Calculated distance to the site's neighbours, density of states near the Fermi level and change in volume per atom of point defects in crystals that contain palladium

The values in the table below are the distance to the site's neighbours, density of states near the Fermi level and change in volume per atom of 7 point defects in crystals that contain palladium, calculated with optB88-vdW using CP2K.

```
crystal    crystal structure                                           defect  mean distance to neighbours (Å)  DOS within 0.4 eV of the Fermi level (states/eV per atom)  change in volume (%)
PdTeSe                  P3m1                        C-doped, cell of 27 atoms                           2.0680                                                        0.5                  -1.3
LaPd2Si2              I4/mmm  25% Al, +1.5% biaxial strain in the (001) plane                           2.5393                                                        0.6                   1.1
PdAs2                   Pa-3                       Au-doped, cell of 24 atoms                           2.6252                                                        0.3                   1.1
Pd4Pt2Si3               Amm2                                         16.7% Sb                           2.6972                                                        0.2                   5.7
Pd                       fcc                       As-doped, cell of 27 atoms                           2.7858                                                        1.6                   0.2
In3Pd2                 P-3m1                                         11.1% Pb                           2.9288                                                        0.3                   3.2
Ti3PdSi4                  Pm                                         12.5% Bi                           2.9379                                                        0.6                   7.9
```

- The distance to the site's neighbours ranges from 2.0680 Å for C-doped PdTeSe up to 2.9379 Å for Ti3PdSi4 with 12.5% Bi.
- The change in volume per atom and the distance to the site's neighbours broadly go together here, so that a larger change in volume per atom usually comes with a larger distance to the site's neighbours.
- An example that does not follow the pattern is LaPd2Si2 with 25% Al, whose change in volume per atom of 1.1 % exceeds the 0.2 % of As-doped Pd, while the distance to the site's neighbours of LaPd2Si2 with 25% Al (2.5393 Å) is smaller than that of As-doped Pd (2.7858 Å).